### Table of mean nearest-neighbour distance and shear modulus for crystals that contain tantalum

For each of 17 crystals that contain tantalum, the table gives mean nearest-neighbour distance and shear modulus. Values are results of PBEsol calculations carried out with the unnamed plane-wave code.

```
crystal    structure  mean nearest-neighbour distance (Å)  shear modulus (GPa)
Ta4NbN5        P-6m2                                2.213               253.29
HfTa3C4       I4/mmm                                2.233               222.82
TaMoCS          P3m1                                2.287               169.92
Ta6RhIr         Pm-3                                2.630               124.25
Ti3Ta3Si4       Amm2                                2.493               121.55
TaWO4          I-4m2                                1.989               112.56
TiTaVAl5      P4/mmm                                2.726                81.50
ZrTaNbRu3       P4mm                                2.707                71.33
TaRuGe        P4/nmm                                2.596                70.73
MgZrTa2O8         P2                                1.953                69.37
TaNbIn2O8         P2                                1.959                67.69
LaTaGe2O8      I-4m2                                1.844                65.45
TaAl2Ru        I-4m2                                2.755                64.24
TiTaMo2         P2/m                                2.694                62.73
TiTaV2Ge2       P4mm                                2.559                47.76
Ba2LaTaO6       C2/m                                2.169                44.28
TaGaCd2P4       Pmm2                                2.394                17.77
```

In these data the mean nearest-neighbour distance is not a useful indicator of the shear modulus. TaAl2Ru has the largest mean nearest-neighbour distance in this set (2.755 Å). The smallest value is that of LaTaGe2O8 (1.844 Å).

These calculations do not establish whether all of these crystals can be made. Some exist only on paper.